Crystals of space group Immm: formation energy, density and mean nearest-neighbour distance

For 6 crystals of space group Immm, the table gives formation energy, density and mean nearest-neighbour distance. The values come from PBEsol calculations run in VASP. Only the mean atomic mass is not calculated. It is fixed by the formula.

\begin{tabular}{lrrrr}
\hline
crystal & formation energy (eV/atom) & density (g/cm³) & mean nearest-neighbour distance (Å) & mean atomic mass (u) \\
\hline
Ti3SiO8 & -3.0233 & 4.27 & 1.854 & 25.0 \\
Al3Pb2 & 0.1322 & 7.30 & 2.891 & 99.1 \\
Lu2Sc3N5 & -2.0656 & 7.73 & 2.261 & 55.5 \\
HfTi2C3 & -0.9083 & 8.01 & 2.174 & 51.7 \\
ZrHf2Nb2N5 & -1.6767 & 10.55 & 2.213 & 70.4 \\
PdPt2 & -0.0239 & 18.55 & 2.753 & 165.5 \\
\hline
\end{tabular}

- At the top of the range in formation energy stands Al3Pb2 with 0.1322 eV/atom. At the bottom stands Ti3SiO8 with −3.0233 eV/atom.
- As a rule, the entries with a larger mean nearest-neighbour distance are also those with a higher formation energy.
- Lu2Sc3N5 and HfTi2C3 go against this: Lu2Sc3N5 has the larger mean nearest-neighbour distance of the two (2.261 Å against 2.174 Å), yet its formation energy is lower, −2.0656 eV/atom against −0.9083 eV/atom.